## Table of bulk modulus, Young's modulus and Fermi velocity for crystals that contain magnesium

The table below lists the bulk modulus, Young's modulus and Fermi velocity of 9 crystals that contain magnesium, calculated with LDA in SIESTA.

```
crystal      structure  bulk modulus (GPa)  Young's modulus (GPa)  mean Fermi velocity (×10⁵ m/s)
MgAg         CsCl type                87.5                  101.7                          13.019
MgAu3       Cu3Au type               144.5                   91.3                          10.858
Mg2Pd     antifluorite                65.0                   57.4                          10.595
Mg2Cu     antifluorite                47.5                   27.5                          10.071
LiMgPtSn         F-43m               104.0                  125.1                           9.907
Mg3Sn       Cu3Au type                52.3                   74.7                           9.777
Li2MgPb        Heusler                37.3                   57.9                           8.801
MgNi2Sn        Heusler               145.4                  156.4                           6.632
MgGaNi2        Heusler               155.0                  140.3                           5.628
```

Bulk modulus and Young's modulus follow each other loosely: the crystals with a higher bulk modulus are mostly those with a higher Young's modulus. A counterexample is given by MgAu3 and MgAg. Although MgAu3 has the higher bulk modulus (144.5 GPa against 87.5 GPa), a lower Young's modulus is obtained for it (91.3 GPa against 101.7 GPa). The lowest Young's modulus is obtained for Mg2Cu (27.5 GPa) and the highest Young's modulus for MgNi2Sn (156.4 GPa). Similar bulk modulus does not mean similar Young's modulus here: MgAu3 and MgNi2Sn are at 144.5 GPa and 145.4 GPa in bulk modulus, but at 91.3 GPa and 156.4 GPa in Young's modulus. When only the 3 crystals that contain tin are considered, the mean Young's modulus is 118.7 GPa. The rest average 79.3 GPa.